Crystals that contain cadmium compared by density of states near the Fermi level and density

Listed here are 7 crystals that contain cadmium with their density of states near the Fermi level and density, all calculated at the LAK level using VASP 6.6.1.

| crystal | structure | DOS within 0.2 eV of the Fermi level (states/eV per atom) | density (g/cm³) |
|---|---|---|---|
| MgCd3 | R-3m | 0.347 | 6.4 |
| ZrCd | P4/nmm | 0.572 | 7.2 |
| CsCdH3 | cubic perovskite | 0.043 | 4.9 |
| CdPbS2 | P4/mmm | 0.077 | 6.4 |
| Mg2CdPb | F-43m | 0.356 | 5.9 |
| TiCd | P4/nmm | 0.558 | 6.6 |
| In2CdGeO6 | P-6m2 | 0.070 | 6.3 |

- Of these crystals, ZrCd has the highest density of states near the Fermi level, at 0.572 states/eV per atom, whilst CsCdH3 has the lowest density of states near the Fermi level, at 0.043 states/eV per atom.
- Crystals with a higher density of states near the Fermi level tend to have a higher density as well.
- Not every pair fits. Mg2CdPb has a density of states near the Fermi level of 0.356 states/eV per atom and CdPbS2 one of 0.077 states/eV per atom, yet the density of Mg2CdPb (5.9 g/cm³) is lower than that of CdPbS2 (6.4 g/cm³).